The following table gives volume per atom, band gap, density and formation energy for 17 crystals of space group P1. The values were obtained from PBEsol calculations performed with VASP.

```
crystal        volume per atom (Å³)  band gap (eV)  density (g/cm³)  formation energy (eV/atom)
La8SeS7O4                     22.15           2.12             5.54                       -2.72
Mg2Ag4Ge2Te7S                 29.64           0.00             5.43                       -0.24
TiSiGe2N4O2                   13.99           2.67             3.67                       -1.22
ZnCu2GeS4                     18.22           0.33             4.48                       -0.48
Sc2Al4GaInO12                 11.09           3.54             4.30                       -2.88
In10Sb3As6P                   29.78           0.00             5.56                       -0.15
Li6Sb2Se5S                    21.74           1.71             3.89                       -0.86
Ti3GeN4O2                     15.83           2.23             3.19                       -1.57
Al3PdPt3Ge                    14.58           0.00            12.03                       -0.86
K2Li8NbVO10                   10.59           2.19             3.12                       -2.24
Nb4AsP3O16                    12.99           2.21             4.24                       -2.19
AlIn5WO12                     11.88           2.26             7.19                       -1.94
CdCu2GeS4                     19.41           0.25             4.71                       -0.42
GeSn3Se2S6                    27.43           1.62             3.93                       -0.30
Al3GaPb2O8                    14.41           3.79             5.71                       -2.34
Mg2InCuSe4                    25.15           0.00             4.48                       -0.77
MgZn2CdO4                     13.47           0.74             5.11                       -1.63
```

The 9 crystals that contain oxygen have a mean band gap of 2.42 eV, compared with 0.49 eV for the rest. In general, the formation energy is lower where the band gap is larger, although the trend is not strict. The tendency does not hold for TiSiGe2N4O2 and La8SeS7O4. Although TiSiGe2N4O2 has a larger band gap (2.67 eV, against 2.12 eV for La8SeS7O4), its formation energy of -1.22 eV/atom is higher than the -2.72 eV/atom of La8SeS7O4.